Calculated density and volume per atom for crystals that contain selenium

For 12 crystals that contain selenium I calculated the density and volume per atom with r2SCAN+D3(BJ)-ATM+SOC, using the unnamed code, and collected the results in the table below. The mean atomic mass is listed for reference. It is fixed by the composition, not computed.

| crystal | mean atomic mass (u) | density (g/cm³) | volume per atom (Å³) |
|---|---|---|---|
| H4SeCN2 (Pmc2_1) | 15.4 | 2.2 | 11.78 |
| MoSeS (P-6m2) | 69.0 | 5.9 | 19.39 |
| MoSe2 (P6_3/mmc) | 84.6 | 6.8 | 20.76 |
| Bi2Se2S (R-3m) | 121.6 | 7.2 | 28.03 |
| MoSeS (P-3m1) | 69.0 | 5.9 | 19.40 |
| ZnSe (zinc blende) | 72.2 | 5.3 | 22.46 |
| Zn3Be3TeSe5 (Cm) | 62.1 | 5.0 | 20.62 |
| Sb4Te3Se3 (C2/m) | 110.7 | 6.0 | 30.52 |
| ZnBeSe2 (R3m) | 58.1 | 4.9 | 19.71 |
| Sb2Se2S (R-3m) | 86.7 | 5.5 | 26.29 |
| Zn3Be3Te4Se2 (P1) | 74.3 | 5.3 | 23.29 |
| BiSbSe2S (P2/m) | 104.1 | 6.4 | 27.15 |

Looking down the columns, crystals with a larger volume per atom usually also show a higher mean atomic mass. Compare ZnBeSe2 with MoSeS (P-6m2). Although ZnBeSe2 has the larger volume per atom, 19.71 Å³ against 19.39 Å³, its mean atomic mass of 58.1 u is lower than that of MoSeS (P-6m2), 69.0 u. In this set, Sb4Te3Se3 has the largest volume per atom, 30.52 Å³, and H4SeCN2 the smallest, 11.78 Å³.